## Results for crystals that contain nitrogen: density and mean nearest-neighbour distance

Calculations with PBE in CP2K were carried out for 10 crystals that contain nitrogen. The table gives the resulting density and mean nearest-neighbour distance.

| crystal | structure | density (g/cm³) | mean nearest-neighbour distance (Å) |
|---|---|---|---|
| Al2BN3 | P3m1 | 3.240 | 1.73 |
| Zr3Sn3N8 | P-6 | 5.005 | 2.07 |
| AlGa4N5 | I-4m2 | 5.359 | 1.96 |
| CdSiN2 | R3m | 5.540 | 1.85 |
| NbVN2 | P-6m2 | 7.279 | 2.12 |
| Hf2GeN4 | Pm | 7.656 | 1.96 |
| HfNb2N3 | C2/m | 10.148 | 2.18 |
| HfTiTaNbN4 | P2 | 10.830 | 2.17 |
| Hf2NbN3 | P-3m1 | 11.982 | 2.23 |
| ZrHf6N7 | C2/m | 12.794 | 2.25 |

Of the crystals in the table, ZrHf6N7 has the highest density at 12.794 g/cm³, and Al2BN3 the lowest at 3.240 g/cm³. There is a general tendency for the density to be higher in crystals with a larger mean nearest-neighbour distance. Not every pair follows the trend, however. Zr3Sn3N8 has a larger mean nearest-neighbour distance than CdSiN2, with 2.07 Å compared with 1.85 Å, but its density of 5.005 g/cm³ is lower than the 5.540 g/cm³ of CdSiN2. Averaged over the 5 crystals that contain hafnium, the density is 10.682 g/cm³. For the others, the average is 5.285 g/cm³.